# Exercise: comparing band gap, ionisation energy and electron affinity across films with (100) faces

The values in the table are not measured but calculated: band gap, ionisation energy and electron affinity for 7 films with (100) faces, obtained with BLYP in SIESTA. These calculations start from structures that had already been relaxed with PBE.

| crystal | crystal structure | film | band gap (eV) | ionisation energy (eV) | electron affinity (eV) |
|---|---|---|---|---|---|
| As2Te3(100) | C2/m | 20.9 Å | 0.566 | 4.4 | 3.9 |
| Ga3SbAs2(100) | I-4m2 | 4.2 Å | 0.993 | 4.5 | 3.5 |
| Ga2InAsP2(100) | Imm2 | 4.0 Å | 1.817 | 4.9 | 3.1 |
| TiSiO4(100) | Cmmm | 6.3 Å | 3.074 | 7.5 | 4.4 |
| Si5Ge(100) | I-4m2 | 3.9 Å, H-capped | 2.257 | 4.8 | 2.6 |
| ScSnSe2I(100) | I-4m2 | 4.5 Å | 1.613 | 5.4 | 3.8 |
| Ga5Sb2As2P(100) | Imm2 | 8.3 Å | 0.972 | 4.5 | 3.5 |

If we order the crystals by band gap, the ionisation energy mostly increases along the list as well. A case that runs against it is Si5Ge(100), whose band gap of 2.257 eV exceeds the 1.613 eV of ScSnSe2I(100), while its ionisation energy of 4.8 eV is lower than the value for ScSnSe2I(100), 5.4 eV. Looking down the band gap column, the largest value belongs to TiSiO4(100) (3.074 eV) and the smallest to As2Te3(100) (0.566 eV).